Volume per atom, formation energy and density across crystals that contain nitrogen

Here are 11 crystals that contain nitrogen with their volume per atom, formation energy and density. The values come from r2SCAN calculations run in VASP. The mean atomic mass is simply taken from each formula and isn't part of the calculated results.

```
crystal           volume per atom (Å³)  mean atomic mass (u)  formation energy (eV/atom)  density (g/cm³)
Ba2BrN (R-3m)                    29.31                 92.14                       -1.52             5.22
In2BiN (P4/nmm)                  21.95                113.16                        0.23             8.56
La3YN4 (Pm-3m)                   17.70                 70.21                       -1.64             6.59
YScIn4N6 (Cm)                    15.82                 56.43                       -0.70             5.92
ScInN2 (R3m)                     15.07                 46.95                       -0.99             5.17
WMoN (I-4m2)                     12.05                 97.93                       -0.23            13.49
YSc2AlN4 (C2/m)                  11.59                 32.73                       -1.80             4.69
Sc3AlInN5 (R3m)                  11.08                 34.67                       -1.54             5.20
YScAl2N4 (P4mm)                  11.06                 30.48                       -1.57             4.58
TiNb2N3 (P4/mmm)                 10.57                 45.95                       -1.42             7.22
ZrMo5N6 (C2/m)                   10.38                 54.58                       -0.70             8.74
```

The highest density belongs to WMoN (13.49 g/cm³), the lowest to YScAl2N4 (4.58 g/cm³). There is a rough trend. A higher density usually comes with a higher mean atomic mass.

TiNb2N3 and Ba2BrN go against this. TiNb2N3 has the higher density of the two (7.22 g/cm³ against 5.22 g/cm³), yet its mean atomic mass is lower: 45.95 u against 92.14 u. Ba2BrN has the heavier atoms, yet it is the less dense of the two. The reason is the room they take up: a volume per atom of 29.31 Å³ against 10.57 Å³ for TiNb2N3. Density is mean atomic mass over volume per atom, so the extra room more than offsets the extra mass. Look at Ba2BrN and Sc3AlInN5: density of 5.22 g/cm³ and 5.20 g/cm³, nearly equal, mean atomic mass of 92.14 u and 34.67 u, clearly not.